## Computed ionisation energy, electron affinity and band gap for films with (11-20) faces

Using the unnamed code with r2SCAN, the ionisation energy, electron affinity and band gap were computed for 14 films with (11-20) faces. The table below summarises the results. The crystal structures had been relaxed with PBEsol before these calculations were made.

| crystal | crystal structure | film | ionisation energy (eV) | electron affinity (eV) | band gap (eV) |
|---|---|---|---|---|---|
| SiGe2Sn(11-20) | P3m1 | 4.1 Å, H-capped | 5.60 | 2.741 | 2.857 |
| ScZnInO4(11-20) | R3m | 6.8 Å | 5.67 | 3.317 | 2.356 |
| MgGaInO4(11-20) | R3m | 8.4 Å | 6.24 | 3.887 | 2.353 |
| AlIn4Sb2P3(11-20) | R3m | 4.3 Å | 5.42 | 3.559 | 1.865 |
| Ga4SbAsP2(11-20) | R3m | 4.0 Å | 5.48 | 3.621 | 1.859 |
| SnPb4Se5(11-20) | R-3m | 4.3 Å | 4.79 | 3.166 | 1.625 |
| Pb5TeSeS3(11-20) | R3m | 8.6 Å | 4.81 | 3.362 | 1.447 |
| In2TlP3(11-20) | P3m1 | 8.4 Å | 5.34 | 4.095 | 1.249 |
| In4As2PN(11-20) | R3m | 6.1 Å | 5.20 | 4.401 | 0.799 |
| Si4GeC(11-20) | P3m1 | 3.6 Å | 5.13 | 4.399 | 0.735 |
| Pb3TeSeS(11-20) | P3m1 | 6.5 Å | 4.62 | 3.940 | 0.680 |
| InCuSe2(11-20) | R3m | 8.2 Å | 4.91 | 4.379 | 0.533 |
| Ga3SbAsP(11-20) | P3m1 | 6.1 Å | 5.18 | 4.788 | 0.396 |
| Mn2TeSe(11-20) | R3m | 8.5 Å | 4.80 | 4.419 | 0.383 |

The largest electron affinity in the table was that of Ga3SbAsP(11-20) (4.788 eV), and the smallest was that of SiGe2Sn(11-20) (2.741 eV). The electron affinity and the band gap generally moved in opposite directions: a larger electron affinity mostly went with a smaller band gap. This tendency did not hold for MgGaInO4(11-20) and SnPb4Se5(11-20). Although MgGaInO4(11-20) had the larger electron affinity (3.887 eV against 3.166 eV), its band gap of 2.353 eV was larger than the 1.625 eV of SnPb4Se5(11-20).